For 10 crystals that contain oxygen, the volume per atom and formation energy were calculated with SevenNet-0+D3(BJ), using SevenNet, and are collected in the table that follows. The mean atomic mass is given for reference. It is determined by the formula rather than by the calculations.

```
crystal    structure  volume per atom (Å³)  formation energy (eV/atom)  mean atomic mass (u)
Sr6SnPbO2     P4/mmm                27.103                       −1.61                  88.4
La4P2O3        P-6m2                21.504                       −2.48                  74.0
LiBiO3          R-3c                12.333                       −1.30                  52.8
Si3GeO8         Cmmm                 8.293                       −2.50                  23.7
SiGeCO6           P2                12.380                       −1.76                  23.2
La2TaAlO7       Cmmm                14.113                       −2.88                  54.3
HfSi2GeO8       Cmm2                 9.486                       −2.60                  36.3
Ca3GeO         Pm-3m                20.498                       −1.70                  41.8
SiGeO4        Pmn2_1                 8.714                       −2.24                  27.5
YNbO4           P2/c                12.406                       −3.17                  41.0
```

The volume per atom is largest for Sr6SnPbO2, which reaches 27.103 Å³, and smallest for Si3GeO8, which has 8.293 Å³. A general tendency may be observed here: the larger the volume per atom, the higher, as a rule, the mean atomic mass.

Consider, as a counterexample, SiGeCO6 and HfSi2GeO8. The volume per atom is 12.380 Å³ for SiGeCO6 and 9.486 Å³ for HfSi2GeO8, whereas the mean atomic mass is 23.2 u and 36.3 u, so the mean atomic mass of SiGeCO6 is lower despite its larger volume per atom. Consider, too, YNbO4 and LiBiO3. Here YNbO4 has the larger volume per atom, 12.406 Å³ against 12.333 Å³, while its mean atomic mass of 41.0 u is lower than that of LiBiO3 (52.8 u). The crystals LiBiO3 and SiGeCO6 have nearly the same volume per atom (12.333 Å³ and 12.380 Å³) but clearly different mean atomic masses (52.8 u and 23.2 u). The mean volume per atom is 9.718 Å³ among the 4 crystals that contain silicon and 17.993 Å³ among the rest.